All values of transverse speed of sound, density and elastic constant C12 in the table refer to 15 crystals of space group I-4 that contain selenium and were computed with Quantum ESPRESSO at the PBEsol level.

```
crystal	transverse speed of sound (km/s)	density (g/cm³)	C12 (GPa)
GaInCdSe4	1.838	5.535	27.9
AlPSe4	1.849	4.081	2.7
LiGeBSe4	1.990	4.369	12.8
AlInCdSe4	1.896	5.129	26.7
ZnAl2Se4	2.425	4.390	30.1
AlCuHg2Se4	1.728	6.770	53.7
AlInHgSe4	1.683	5.794	21.2
BPSe4	2.139	4.449	-0.3
HgAl2Se4	1.943	5.376	23.8
In2CdSe4	1.673	5.567	22.6
CaAl2Se4	2.012	3.852	17.1
ZnAlInSe4	2.082	4.997	35.6
Ga2CdSe4	1.955	5.359	24.1
AlCd2CuSe4	1.979	5.353	53.7
AlCdCuHgSe4	1.841	6.066	53.0
```

Of all entries, AlCuHg2Se4 shows the highest density, 6.770 g/cm³, and CaAl2Se4 the lowest, 3.852 g/cm³. In general, a higher density goes along with a lower transverse speed of sound in this set. This trend does not hold for every pair, however. Of ZnAlInSe4 and AlPSe4, ZnAlInSe4 has the higher density (4.997 g/cm³ against 4.081 g/cm³), yet its transverse speed of sound (2.082 km/s) is higher than that of AlPSe4 (1.849 km/s). An additional exception appears for ZnAl2Se4 and CaAl2Se4, where the higher density belongs to ZnAl2Se4 (4.390 g/cm³, as opposed to 3.852 g/cm³) even though the transverse speed of sound of ZnAl2Se4 is higher (2.425 km/s compared with 2.012 km/s). A mean density of 6.002 g/cm³ is found for the 4 crystals that contain mercury, against 4.826 g/cm³ for the remaining crystals. LiGeBSe4 and ZnAl2Se4 are almost equal in density, at 4.369 g/cm³ and 4.390 g/cm³, but their transverse speeds of sound of 1.990 km/s and 2.425 km/s are clearly distinct.